The table reports mean nearest-neighbour distance and effective electron mass for 14 single layers. These values were not measured but calculated, with PBEsol in VASP.

| crystal | mean nearest-neighbour distance (Å) | electron mass (mₑ) |
|---|---|---|
| AlN | 1.80 | 0.50 |
| WMoO4 | 2.02 | 0.41 |
| NbS2Br2 | 2.38 | 0.89 |
| Ga2InTeSe2 | 2.53 | 0.16 |
| W3MoTe2Se6 | 2.55 | 0.57 |
| In4TeSeS2 | 2.58 | 0.20 |
| HfSe2 | 2.65 | 0.30 |
| GeTe | 2.70 | 0.08 |
| Bi4Sb2S9 | 2.71 | 0.15 |
| GeSnBi4S8 | 2.72 | 0.15 |
| BiCl3 | 2.72 | 0.74 |
| Cs2O | 2.82 | 0.58 |
| SnPbI6 | 2.91 | 1.12 |
| BiSb3Te4SeS | 2.94 | 0.09 |

The largest mean nearest-neighbour distance in the table is found for BiSb3Te4SeS (2.94 Å), and the smallest mean nearest-neighbour distance for AlN (1.80 Å). For the crystals considered here, mean nearest-neighbour distance and effective electron mass vary largely independently of each other. The effective electron mass of GeTe is 0.08 mₑ, that of BiCl3 is 0.74 mₑ, although their mean nearest-neighbour distances are close, at 2.70 Å and 2.72 Å.